For 9 crystals of two elements, the table gives the density of states near the Fermi level and Fermi velocity as calculated with r2SCAN+SOC in VASP 6.6.1. We take the structures from an earlier relaxation with PBEsol. We take the mean atomic mass from the formula, not from the calculations.

| crystal | DOS within 0.2 eV of the Fermi level (states/eV per atom) | mean Fermi velocity (×10⁵ m/s) | mean atomic mass (u) |
|---|---|---|---|
| LuHg (CsCl type) | 0.520 | 6.53 | 188 |
| LuAu (CsCl type) | 0.458 | 7.38 | 186 |
| AgIr3 (P4/mmm) | 0.705 | 4.89 | 171 |
| PtSn2 (fluorite) | 0.315 | 8.73 | 144 |
| ZnAu (CsCl type) | 0.225 | 14.90 | 131 |
| LiBi (P4/mmm) | 0.309 | 11.86 | 108 |
| LuMg (CsCl type) | 0.944 | 4.32 | 100 |
| Si2Sn (antifluorite) | 0.534 | 12.04 | 58 |
| Si2Sn (P6/mmm) | 0.511 | 11.61 | 58 |

The table shows a tendency for Fermi velocity to fall where density of states near the Fermi level rises. One departure is seen for Si2Sn (antifluorite), whose density of states near the Fermi level of 0.534 states/eV per atom is higher than the 0.458 states/eV per atom of LuAu, while its Fermi velocity of 12.04 ×10⁵ m/s is higher than the 7.38 ×10⁵ m/s of LuAu.